Using VASP, the minimum direct gap and surface energy of 17 films that contain cadmium were calculated with PBEsol. The results are set out in the table below.

<table>
<tr><th>crystal</th><th>crystal structure</th><th>film</th><th>minimum direct gap (eV)</th><th>surface energy (J/m²)</th></tr>
<tr><td>CdSe2O5(001)</td><td>C2/c</td><td>13.1 Å</td><td>3.26</td><td>0.2</td></tr>
<tr><td>Cd4HgTe4Se(100)</td><td>Imm2</td><td>4.5 Å</td><td>1.80</td><td>0.2</td></tr>
<tr><td>Cd3HgTe4(010)</td><td>Cm</td><td>6.9 Å</td><td>1.61</td><td>0.2</td></tr>
<tr><td>CdHg2Se3(11-20)</td><td>P3m1</td><td>8.7 Å</td><td>0.76</td><td>0.2</td></tr>
<tr><td>CdTe(110)</td><td>zinc blende</td><td>20.6 Å</td><td>1.03</td><td>0.3</td></tr>
<tr><td>MgCd3Te2S2(11-20)</td><td>R3m</td><td>8.7 Å</td><td>1.55</td><td>0.3</td></tr>
<tr><td>CdHgS2(11-20)</td><td>P3m1</td><td>8.3 Å</td><td>1.36</td><td>0.3</td></tr>
<tr><td>Cd5Te4Se(010)</td><td>R3m</td><td>6.8 Å</td><td>1.47</td><td>0.3</td></tr>
<tr><td>MgCdTe2(110)</td><td>I-42d</td><td>6.9 Å</td><td>1.97</td><td>0.3</td></tr>
<tr><td>Zn2Cd2SeS3(11-20)</td><td>R3m</td><td>10.0 Å</td><td>1.69</td><td>0.4</td></tr>
<tr><td>CdSnP2(11-20)</td><td>P3m1</td><td>4.1 Å</td><td>1.70</td><td>0.4</td></tr>
<tr><td>ZnCd2SeS2(010)</td><td>Imm2</td><td>12.2 Å</td><td>1.43</td><td>0.4</td></tr>
<tr><td>CaCd2C3N6(010)</td><td>C2/m</td><td>16.0 Å</td><td>2.63</td><td>0.5</td></tr>
<tr><td>V2CdO6(010)</td><td>C2/m</td><td>7.1 Å</td><td>2.31</td><td>0.7</td></tr>
<tr><td>Mg3Cd2O5(010)</td><td>Immm</td><td>4.4 Å</td><td>1.73</td><td>0.8</td></tr>
<tr><td>CdO(110)</td><td>zinc blende</td><td>9.0 Å</td><td>0.51</td><td>0.8</td></tr>
<tr><td>MgZnCdO3(11-20)</td><td>P3m1</td><td>6.6 Å</td><td>1.44</td><td>1.0</td></tr>
</table>

Knowing the minimum direct gap of a crystal in this table tells us little about its surface energy.